Calculated values of Fermi velocity and density for crystals of two elements

The table lists the Fermi velocity and density of 8 crystals of two elements, calculated with r2SCAN in VASP 6.6.1.

```
crystal,mean Fermi velocity (×10⁵ m/s),density (g/cm³)
TaW3 (Fm-3m),7.901,18.790
TaW (P4/mmm),7.232,17.688
WB (WC type),4.422,14.206
TaNi2 (I4/mmm),4.527,12.773
RhRu (R-3m),6.347,12.399
EuO (rock salt),0.852,8.731
AlAg (I4_1/amd),10.336,6.801
BeTe (rock salt),6.725,5.862
```

Sorting by the Fermi velocity did not bring the density into any clear order here. The highest Fermi velocity in the table belonged to AlAg (10.336 ×10⁵ m/s), the lowest to EuO (0.852 ×10⁵ m/s).